For 9 crystals of space group R-3m that contain silicon, the density of states at the Fermi level and formation energy were calculated with PBEsol, using the unnamed code. The results are given in the following table.

| crystal | DOS at the Fermi level (states/eV per atom) | formation energy (eV/atom) |
|---|---|---|
| TaVSi2 | 0.77 | -0.06 |
| CuPdSi4 | 0.28 | -0.09 |
| NiCuSi4 | 0.31 | -0.16 |
| TaNbSi2 | 0.62 | -0.17 |
| FeCuSi4 | 0.33 | -0.23 |
| CoCuSi4 | 0.26 | -0.26 |
| TiTaSi2 | 0.65 | -0.31 |
| HfTaSi2 | 0.60 | -0.36 |
| ZrTaSi2 | 0.62 | -0.44 |

The formation energy ranges from -0.44 eV/atom for ZrTaSi2 to -0.06 eV/atom for TaVSi2. The formation energy does not follow the density of states at the Fermi level in any evident way here.